Point defects in crystals that contain selenium: calculated outward shift of the neighbours, defect formation energy and maximum shift of a host atom

For 9 point defects in crystals that contain selenium I computed the outward shift of the neighbours, defect formation energy and maximum shift of a host atom with PET-OMat-S. The calculations were carried out in UPET 0.3.1, and the table summarizes the results.

| crystal | crystal structure | defect | mean outward shift of neighbours (Å) | defect formation energy (eV) | max. shift of a host atom (Å) |
|---|---|---|---|---|---|
| Zn3TeSeS | P3m1 | Se vacancy, cell of 23 atoms | -0.15 | 3.3 | 0.93 |
| Hf3Te2Se2S2 | – | Te vacancy, sheet, cell of 26 atoms | 0.29 | 2.2 | 0.33 |
| NaGaSe2 | I4/mcm | Se vacancy, cell of 31 atoms | -0.23 | 2.4 | 0.30 |
| Mg8SeS7 | P3m1 | S vacancy (site 6 of 7), cell of 47 atoms | -0.19 | 4.3 | 0.27 |
| Zn5Te2Se2S | R3m | Zn vacancy (next to 4 Te), cell of 29 atoms | -0.23 | 1.7 | 0.24 |
| Pb7TeSe5S | R3m | Se vacancy (site 1 of 5), cell of 41 atoms | 0.19 | 2.0 | 0.20 |
| BiSb3Se6 | – | Se vacancy (site 1 of 6), sheet, cell of 19 atoms | -0.07 | 1.5 | 0.15 |
| In4SeS5 | C2 | S-on-Se antisite, cell of 40 atoms | -0.07 | -0.1 | 0.11 |
| LiGdSe2 | R-3m | Gd-on-Li antisite, cell of 28 atoms | 0.01 | -1.0 | 0.10 |

On the whole, the maximum shift of a host atom rises with the defect formation energy: where the defect formation energy is higher, the maximum shift of a host atom is mostly larger too. The trend breaks down for the S vacancy in Mg8SeS7 relative to the Te vacancy in Hf3Te2Se2S2. Its defect formation energy is higher, at 4.3 eV against 2.2 eV, but its maximum shift of a host atom is smaller, at 0.27 Å against 0.33 Å. The calculated defect formation energy is lowest for the Gd-on-Li antisite in LiGdSe2, with -1.0 eV, and highest for the S vacancy in Mg8SeS7, with 4.3 eV. The defects considered here carry no charge. Their energies are referenced to the pure elements, with which atoms are exchanged.